### Values of lattice parameter a, formation energy and density for crystals of the Cu3Au type

Below are 16 crystals of the Cu3Au type with their lattice parameter a, formation energy and density. The values come from calculations with SevenNet-l3i5, run in SevenNet 0.13.0. The mean atomic mass comes from the chemical formula, not from the calculations.

| crystal | a (Å) | formation energy (eV/atom) | mean atomic mass (u) | density (g/cm³) |
|---|---|---|---|---|
| LaSn3 | 4.81 | -0.58 | 123.76 | 7.4 |
| AlPd3 | 3.92 | -0.62 | 86.56 | 9.6 |
| FePd3 | 3.90 | -0.13 | 93.78 | 10.5 |
| Nd3Tl | 5.00 | -0.22 | 159.28 | 8.5 |
| La3Tl | 5.09 | -0.26 | 155.28 | 7.8 |
| NbCo3 | 3.65 | -0.17 | 67.43 | 9.2 |
| Ag3Pt | 4.10 | 0.01 | 129.67 | 12.5 |
| NiIr3 | 3.79 | 0.02 | 158.84 | 19.3 |
| TaIr3 | 3.93 | -0.69 | 189.40 | 20.8 |
| NiCu3 | 3.59 | 0.01 | 62.33 | 8.9 |
| GaNi3 | 3.58 | -0.31 | 61.45 | 8.9 |
| Nb3Si | 4.08 | -0.23 | 76.70 | 7.5 |
| AgPt3 | 4.01 | 0.03 | 173.28 | 17.9 |
| AlNi3 | 3.56 | -0.46 | 50.77 | 7.5 |
| La3Al | 4.98 | -0.21 | 110.93 | 6.0 |
| Ni3Ir | 3.60 | 0.05 | 92.07 | 13.1 |

Of these crystals, La3Tl has the largest lattice parameter a, at 5.09 Å. AlNi3 has the smallest lattice parameter a, at 3.56 Å. The lattice parameter a and the mean atomic mass tend to go together. A larger lattice parameter a usually comes with a higher mean atomic mass. An exception is Nb3Si. It has a larger lattice parameter a than NiIr3 (4.08 Å and 3.79 Å), yet a lower mean atomic mass (76.70 u and 158.84 u). Averaged over the 3 crystals that contain lanthanum, the lattice parameter a is 4.96 Å. For the others it is 3.90 Å.